**Point defects in crystals that contain nitrogen: maximum gap near the Fermi level and maximum atomic spin moment**

This section collects maximum gap near the Fermi level and maximum atomic spin moment for 7 point defects in crystals that contain nitrogen. The values are results of mBJ calculations carried out with VASP 6.6.1. Structural relaxation had been done separately, with PBE, prior to the calculations reported here.

| crystal | crystal structure | defect | max. gap near the Fermi level (eV) | max. spin moment of an atom (μB) |
|---|---|---|---|---|
| Si3N4 | I-43d | Se-doped, cell of 28 atoms | 2.7 | 0.039 |
| Mg3Al2N4 | C2/c | 8.33% Na | 3.7 | 0.124 |
| Si2PbN4 | I-42d | Sb-doped, cell of 28 atoms | 0.9 | 0.154 |
| Si3Ge3N8 | P-6 | 16.7% Sb | 2.2 | 0.198 |
| SiGeSnN4 | Pm | Ga-doped, cell of 28 atoms | 2.3 | 0.258 |
| AlN | wurtzite | C-doped, cell of 36 atoms | 3.0 | 0.336 |
| Li16Nb2N8O | R-3 | C-doped, cell of 27 atoms | 3.1 | 0.407 |

At the upper end of the maximum gap near the Fermi level column stands Mg3Al2N4 with 8.33% Na with 3.7 eV. At the lower end stands Sb-doped Si2PbN4 with 0.9 eV. In this table, the maximum gap near the Fermi level and the maximum atomic spin moment show no clear relation to each other. The mean maximum gap near the Fermi level is 3.3 eV for the crystals outside the group of 4 that contain silicon, and 2.0 eV within that group.